The following table gives the maximum atomic spin moment and density of states near the Fermi level for 8 films that contain germanium. Every entry is the result of an LDA calculation performed with VASP 6.6.1. The crystal structures used here had previously been relaxed with PBEsol.

```
crystal	crystal structure	film	max. spin moment of an atom (μB)	DOS within 0.2 eV of the Fermi level (states/eV per atom)
Fe3Ge(0001)	P6_3/mmc	4.2 Å	2.04	1.251
CoRuSiGe(100)	P2_1	4.6 Å	0.00	1.084
CoPdGe(100)	P4/nmm	8.9 Å	0.92	1.012
VGe2(0001)	P6_222	10.9 Å	0.91	0.908
MnGe(001)	P2_13	7.0 Å	2.75	0.805
Mn2SiGe(100)	P2_1	13.7 Å	2.60	0.755
MgMnGe(100)	P4/nmm	9.6 Å	2.47	0.721
VMo2Si5Ge(010)	Cm	9.0 Å	0.24	0.678
```

The maximum atomic spin moment gives little indication of the density of states near the Fermi level here. The two do not appear to be related in any clear way. I have separated the 3 crystals that contain manganese from the rest. Their mean density of states near the Fermi level is 0.760 states/eV per atom, against 0.987 states/eV per atom for the others.